Crystals of space group Pnma: band gaps

Below you'll find the band gaps of 8 crystals of space group Pnma. Everything was calculated in VASP 6.6.1 at the rVV10 level. The structures themselves were relaxed beforehand with r2SCAN. The mean atomic mass is fixed by the formula alone and isn't an output of the calculations.

| crystal | band gap (eV) | mean atomic mass (u) |
|---|---|---|
| TlAgTe | 0.5 | 147 |
| TlAgSe | 0.5 | 130 |
| TlAgS | 0.4 | 115 |
| HfSi | 0.0 | 103 |
| BiBrO | 2.6 | 102 |
| BaZrSe3 | 0.3 | 93 |
| BaZrS3 | 0.8 | 65 |
| TiNiGe | 0.0 | 60 |

Between band gap and mean atomic mass there's no clear relation in this table.